Calculated transverse speed of sound and formation energy of crystals that contain silicon

The 17 crystals that contain silicon below are listed with their transverse speed of sound and formation energy, computed by SevenNet-0 in SevenNet 0.13.0.

<table>
<tr><th>crystal</th><th>transverse speed of sound (km/s)</th><th>formation energy (eV/atom)</th></tr>
<tr><td>Au2HgSiTe3S (Cm)</td><td>0.70</td><td>-0.170</td></tr>
<tr><td>Ni3IrSi8 (Cmmm)</td><td>1.42</td><td>-0.401</td></tr>
<tr><td>Ni2Pt2SiGe3 (Pm)</td><td>1.44</td><td>-0.442</td></tr>
<tr><td>CoNiRuSi6 (I4mm)</td><td>1.63</td><td>-0.433</td></tr>
<tr><td>PtIrSi2 (Pmn2_1)</td><td>1.66</td><td>-0.717</td></tr>
<tr><td>ZnAg2SiS4 (I-42m)</td><td>1.83</td><td>-0.471</td></tr>
<tr><td>Ni2Pt2Si3Ge (Pm)</td><td>1.86</td><td>-0.546</td></tr>
<tr><td>CoPtSi (half-Heusler)</td><td>1.97</td><td>-0.494</td></tr>
<tr><td>Rh2SiGe (Pmc2_1)</td><td>2.20</td><td>-0.689</td></tr>
<tr><td>VNiRu2Si2 (Pmc2_1)</td><td>2.33</td><td>-0.532</td></tr>
<tr><td>ZnCd2Co6Si3 (Cmmm)</td><td>2.69</td><td>-0.256</td></tr>
<tr><td>Si3Ge2SnC2 (Pm)</td><td>2.82</td><td>0.290</td></tr>
<tr><td>Ti3NbSi8 (Amm2)</td><td>3.13</td><td>-0.582</td></tr>
<tr><td>TaSi2C3 (P3m1)</td><td>3.53</td><td>-0.198</td></tr>
<tr><td>TiVSi4 (F222)</td><td>3.69</td><td>-0.532</td></tr>
<tr><td>SiGeSn2O8 (Cmm2)</td><td>4.17</td><td>-1.845</td></tr>
<tr><td>SiC (P6_3mc)</td><td>6.21</td><td>-0.279</td></tr>
</table>

The data show no systematic dependence of transverse speed of sound on formation energy.